Below are the elastic constant C12, elastic constant C33 and Poisson's ratio of 11 crystals of space group P6/mmm that contain boron. Each value was computed with PET-MAD-S 1.6 in UPET 0.3.1.

| crystal | C12 (GPa) | C33 (GPa) | Poisson's ratio |
|---|---|---|---|
| VB2 | 106.05 | 517 | 0.128 |
| ThRu3B2 | 196.36 | 469 | 0.281 |
| ThLaRu6B4 | 169.65 | 424 | 0.273 |
| HfB2 | 3.24 | 414 | 0.098 |
| TaB2 | 106.14 | 405 | 0.184 |
| LaRu3B2 | 175.87 | 354 | 0.300 |
| Zr3NbB8 | 14.53 | 349 | 0.127 |
| YB2 | 43.96 | 305 | 0.142 |
| NbB2 | 72.88 | 282 | 0.180 |
| MoB2 | 88.84 | 280 | 0.233 |
| LaAg3B2 | 89.40 | 140 | 0.335 |

Of the crystals listed, LaAg3B2 has the highest Poisson's ratio, 0.335, and HfB2 has the lowest, 0.098. There is a general tendency for the Poisson's ratio to be higher where the elastic constant C12 is higher.

Compare ThLaRu6B4 (elastic constant C12 169.65 GPa, Poisson's ratio 0.273) with LaAg3B2 (elastic constant C12 89.40 GPa, Poisson's ratio 0.335). The elastic constant C12 is higher for ThLaRu6B4, but the Poisson's ratio is lower, contrary to the tendency. Among the 3 crystals that contain lanthanum, the Poisson's ratio averages 0.303, and among the others it averages 0.172. MoB2 and LaAg3B2 have nearly the same elastic constant C12 (88.84 GPa and 89.40 GPa) but clearly different Poisson's ratios (0.233 and 0.335). The members of the series VB2 0.128, NbB2 0.180, TaB2 0.184 differ in a single element, taken from successive periods of one group. The Poisson's ratio grows from each member to the next.